### Computed mean nearest-neighbour distance and density of states near the Fermi level across crystals that contain arsenic

For 8 crystals that contain arsenic, the mean nearest-neighbour distance and density of states near the Fermi level were calculated in GPAW at the PBEsol level and are listed below.

| crystal | mean nearest-neighbour distance (Å) | DOS within 0.2 eV of the Fermi level (states/eV per atom) |
|---|---|---|
| Li2Fe2AsP (P4mm) | 2.37 | 0.568 |
| SbAs (P4/mmm) | 2.83 | 0.466 |
| Al3InAs4 (I4/mmm) | 2.63 | 0.485 |
| Al4SbAsN2 (P3m1) | 2.17 | 0.272 |
| In2SbAs (P4/mmm) | 2.92 | 0.579 |
| KMnFeAs2 (Cmme) | 2.55 | 0.631 |
| VMnAsP (P3m1) | 2.35 | 0.711 |
| Hf3Ru3As2P (P-6) | 2.53 | 0.559 |

- In this set, knowing the density of states near the Fermi level of a crystal says little about its mean nearest-neighbour distance.
- Li2Fe2AsP and In2SbAs have nearly the same density of states near the Fermi level (0.568 states/eV per atom and 0.579 states/eV per atom) but clearly different mean nearest-neighbour distances (2.37 Å and 2.92 Å).
- The largest mean nearest-neighbour distance in the table belongs to In2SbAs (2.92 Å), the smallest to Al4SbAsN2 (2.17 Å).

Some of these crystals exist only on paper, and calculations like these do not tell which ones can be made.